# Numerical experiment: densities of states near the Fermi level of crystals that contain tin

PBEsol calculations in CP2K 2026.2 supplied the densities of states near the Fermi level of the 17 crystals that contain tin in the following table. Structural relaxation preceded these calculations and was done with PBE. The mean atomic mass is not a calculated result. It follows directly from the chemical formula.

```json
[
  {"crystal": "MnCu2SnSe4", "structure": "I-42m", "mean atomic mass (u)": 77, "DOS within 0.2 eV of the Fermi level (states/eV per atom)": 0.18},
  {"crystal": "Ag3Pd3Sn2", "structure": "Pmm2", "mean atomic mass (u)": 110, "DOS within 0.2 eV of the Fermi level (states/eV per atom)": 0.42},
  {"crystal": "Si3SnC2", "structure": "I-4m2", "mean atomic mass (u)": 38, "DOS within 0.2 eV of the Fermi level (states/eV per atom)": 0.26},
  {"crystal": "Li3Pt3Sn2", "structure": "Pmm2", "mean atomic mass (u)": 105, "DOS within 0.2 eV of the Fermi level (states/eV per atom)": 0.28},
  {"crystal": "TiSnPb2Se6", "structure": "Pmm2", "mean atomic mass (u)": 105, "DOS within 0.2 eV of the Fermi level (states/eV per atom)": 0.15},
  {"crystal": "Cd3Pt3Sn2", "structure": "Pmm2", "mean atomic mass (u)": 145, "DOS within 0.2 eV of the Fermi level (states/eV per atom)": 0.37},
  {"crystal": "Ni2AgSn", "structure": "Heusler", "mean atomic mass (u)": 86, "DOS within 0.2 eV of the Fermi level (states/eV per atom)": 0.59},
  {"crystal": "NiCu2Sn", "structure": "F-43m", "mean atomic mass (u)": 76, "DOS within 0.2 eV of the Fermi level (states/eV per atom)": 0.40},
  {"crystal": "In3Pt3Sn2", "structure": "Pmm2", "mean atomic mass (u)": 146, "DOS within 0.2 eV of the Fermi level (states/eV per atom)": 0.35},
  {"crystal": "TaSiSnC", "structure": "P3m1", "mean atomic mass (u)": 85, "DOS within 0.2 eV of the Fermi level (states/eV per atom)": 0.68},
  {"crystal": "Zn4Ni5Sn", "structure": "P4/mmm", "mean atomic mass (u)": 67, "DOS within 0.2 eV of the Fermi level (states/eV per atom)": 0.54},
  {"crystal": "Ge3Sn", "structure": "R3m", "mean atomic mass (u)": 84, "DOS within 0.2 eV of the Fermi level (states/eV per atom)": 0.08},
  {"crystal": "Ni3Cu3Sn2", "structure": "R-3m", "mean atomic mass (u)": 76, "DOS within 0.2 eV of the Fermi level (states/eV per atom)": 0.47},
  {"crystal": "Pd5SiSn", "structure": "R3m", "mean atomic mass (u)": 97, "DOS within 0.2 eV of the Fermi level (states/eV per atom)": 0.51},
  {"crystal": "MnCu2SnTe4", "structure": "I-42m", "mean atomic mass (u)": 101, "DOS within 0.2 eV of the Fermi level (states/eV per atom)": 0.26},
  {"crystal": "ZnCuSn2O4", "structure": "P4mm", "mean atomic mass (u)": 54, "DOS within 0.2 eV of the Fermi level (states/eV per atom)": 0.42},
  {"crystal": "Ag6SnBi", "structure": "Pmm2", "mean atomic mass (u)": 122, "DOS within 0.2 eV of the Fermi level (states/eV per atom)": 0.26}
]
```

TaSiSnC shows the highest density of states near the Fermi level in the table (0.68 states/eV per atom), Ge3Sn the lowest (0.08 states/eV per atom). Whether the density of states near the Fermi level is high or low tells little about the mean atomic mass of these crystals. For the 4 crystals that contain nickel, the mean density of states near the Fermi level comes to 0.50 states/eV per atom. The remaining crystals average 0.32 states/eV per atom.